# Calculated density of states near the Fermi level and net spin moment per atom for films with (0001) faces

In this experiment 8 films with (0001) faces were calculated with WC in FLEUR, and their density of states near the Fermi level and net spin moment per atom are set out below. Before these calculations, all structures were relaxed with PBE.

| crystal | crystal structure | film | DOS within 0.2 eV of the Fermi level (states/eV per atom) | net moment per atom (μB) |
|---|---|---|---|---|
| Cr2CN(0001) | P-3m1 | 8.1 Å | 0.7 | 0.0 |
| TiAg2(0001) | – | 14 Å, Ti at the surface | 0.9 | 0.3 |
| CoCu2(0001) | P-3m1 | 6.3 Å | 1.1 | 0.5 |
| Fe2Ni2W(0001) | – | 8 Å, W at the surface | 1.1 | 0.8 |
| Al3Fe2(0001) | – | 12 Å, Fe at the surface | 1.1 | 1.0 |
| Co(0001) | hcp | 18.1 Å | 0.9 | 1.6 |
| Fe2Ni2Ru(0001) | – | 8 Å, Ru at the surface | 1.2 | 1.7 |
| Fe3Ni2(0001) | – | 8 Å, Fe at the surface | 1.4 | 2.0 |

The density of states near the Fermi level ranges from 0.7 states/eV per atom for Cr2CN(0001) to 1.4 states/eV per atom for Fe3Ni2(0001). The net spin moment per atom and the density of states near the Fermi level broadly go together: crystals whose net spin moment per atom is larger mostly have a higher density of states near the Fermi level. Co(0001) and CoCu2(0001) do not fit the pattern. With 1.6 μB, Co(0001) has a larger net spin moment per atom than CoCu2(0001) with 0.5 μB, yet the density of states near the Fermi level of Co(0001) (0.9 states/eV per atom) is lower than that of CoCu2(0001) (1.1 states/eV per atom).